Here we look at 6 crystals of space group P-3m1 that contain ruthenium. For each one, PBE calculations in VASP gave the c-axis Drude plasma energy, density and basal-plane product of resistivity and mean free path shown in the table. Keep in mind that PBE tends to give slightly too large volumes, and therefore slightly too low densities.

| crystal | c-axis Drude plasma energy (eV) | density (g/cm³) | basal-plane product of resistivity and mean free path (×10⁻¹⁶ Ω m²) |
|---|---|---|---|
| ScAl2Ru3 | 3.8 | 7.64 | 9.27 |
| Al3CoRu2 | 5.3 | 7.30 | 9.19 |
| CoRu | 6.5 | 10.64 | 5.97 |
| NiRu | 5.9 | 10.56 | 5.79 |
| IrRu | 6.9 | 17.20 | 5.00 |
| RhRu | 6.2 | 12.16 | 4.53 |

- IrRu has the highest density, 17.20 g/cm³, and Al3CoRu2 the lowest, 7.30 g/cm³.
- Compare the density and c-axis Drude plasma energy columns: a higher density tends to go with a higher c-axis Drude plasma energy.
- Not every pair follows this. For ScAl2Ru3 and Al3CoRu2 the density is 7.64 g/cm³ and 7.30 g/cm³, and the c-axis Drude plasma energy is 3.8 eV and 5.3 eV, so ScAl2Ru3 has the higher density but the lower c-axis Drude plasma energy.
- A series in which one element moves down its group shows the density increasing at every step: CoRu 10.64 g/cm³, RhRu 12.16 g/cm³, IrRu 17.20 g/cm³.